Maximum atomic spin moment and maximum gap near the Fermi level across a set of indium vacancies

This section looks at 6 indium vacancies. For each of them, the maximum atomic spin moment and maximum gap near the Fermi level were calculated with HSE06, using the unnamed code. The crystal structures used here had been relaxed beforehand with a different method, PBE.

| crystal | crystal structure | defect | max. spin moment of an atom (μB) | max. gap near the Fermi level (eV) |
|---|---|---|---|---|
| AlGaIn4N6 | Cm | In vacancy (site 1 of 4), cell of 35 atoms | 0.617 | 0.60 |
| ScInCdO4 | R3m | In vacancy, cell of 27 atoms | 0.608 | 1.32 |
| AlIn3P3N | Amm2 | In vacancy (next to 1 N), cell of 31 atoms | 0.551 | 0.22 |
| Al2InN3 | Cmc2_1 | In vacancy, cell of 47 atoms | 0.520 | 1.10 |
| Y3InN4 | R-3m | In vacancy, +1.2% biaxial strain in the (0001) plane, cell of 31 atoms | 0.348 | 1.52 |
| ScInO3 | P6_3/mmc | In vacancy, cell of 29 atoms | 0.303 | 3.13 |

- The largest maximum atomic spin moment is found for the In vacancy in AlGaIn4N6 and the smallest for the In vacancy in ScInO3, with values of 0.617 μB and 0.303 μB.
- On the whole, the maximum atomic spin moment tends to be smaller where the maximum gap near the Fermi level is larger.
- The In vacancy in AlGaIn4N6 and the In vacancy in AlIn3P3N go against this tendency. The In vacancy in AlGaIn4N6 has the larger maximum gap near the Fermi level of the two (0.60 eV against 0.22 eV), but its maximum atomic spin moment (0.617 μB) is larger than that of the In vacancy in AlIn3P3N (0.551 μB).
- The mean maximum atomic spin moment is 0.563 μB for the 3 crystals that contain aluminium and 0.420 μB for the others.